### Substitution energy and density of states near the Fermi level of point defects in crystals that contain sulfur

For 8 point defects in crystals that contain sulfur, the substitution energy and density of states near the Fermi level were calculated with PBE+D3(BJ) in GPAW, and the results are collected below.

| crystal | crystal structure | defect | substitution energy (eV) | DOS within 0.4 eV of the Fermi level (states/eV per atom) |
|---|---|---|---|---|
| TaMoTe2S2 | P-6m2 | Nb-doped, cell of 24 atoms | -0.361 | 0.54 |
| Pt2Se3S | P3m1 | P-doped, cell of 24 atoms | 0.281 | 0.23 |
| ReMoS4 | C2/m | P-doped, cell of 24 atoms | 0.376 | 0.36 |
| TiSeS | P3m1 | Bi-doped, cell of 36 atoms | 1.480 | 0.37 |
| TiS2 | CdI2 type | As-doped, cell of 27 atoms | 2.003 | 0.30 |
| TaNbW2S8 | Pmm2 | Bi-doped, cell of 24 atoms | 4.544 | 0.37 |
| VWS4 | P-6m2 | Bi-doped, cell of 24 atoms | 4.976 | 0.36 |
| ReMo3S8 | Pmm2 | Bi-doped, cell of 24 atoms | 5.787 | 0.41 |

Sorting the crystals by substitution energy leaves their density of states near the Fermi level without any recognisable pattern. All defects considered here are neutral, with energies given for atoms exchanged with the pure elements.